### Net spin moment per atom and density of states near the Fermi level in a set of crystals that contain lead

Below are the net spin moment per atom and density of states near the Fermi level of 16 crystals that contain lead. We calculated them with LAK, using VASP 6.6.1. Before these calculations, each crystal structure had been relaxed with PBE. One column is different: the mean atomic mass is taken from the formula, not from the calculations.

```
crystal	mean atomic mass (u)	net moment per atom (μB)	DOS within 0.2 eV of the Fermi level (states/eV per atom)
Mn2NiAuPb2 (R3m)	130	1.352	0.40
NdSn2Pb (P4/mmm)	147	0.919	0.91
CaFe2PbO6 (P4/mmm)	45	0.799	0.11
TaFePb2O6 (P4/mmm)	75	0.498	0.04
NbFePb2O6 (P4/mmm)	66	0.497	0.05
BaRu2PbO6 (Imm2)	64	0.403	0.29
FePbCO2 (P4/mmm)	61	0.377	0.13
VPbSbN (P3m1)	98	0.347	0.38
CoPb2TeO6 (Fm-3m)	70	0.300	0.63
CaTaFePbO6 (F-43m)	58	0.208	0.60
BaV2PbSe6 (P-6m2)	92	0.201	0.42
HfRuPb2O6 (C2/m)	79	0.200	0.27
ZrRuPb2O6 (R3m)	70	0.200	0.25
Ti3Pb3S2O2 (C2)	86	0.127	0.39
TaRuGePbO6 (F-43m)	66	0.100	0.29
TiNbPb2O6 (P4/mmm)	65	0.064	0.22
```

The net spin moment per atom ranges from 0.064 μB for TiNbPb2O6 to 1.352 μB for Mn2NiAuPb2. There is no clear link between mean atomic mass and net spin moment per atom in this table.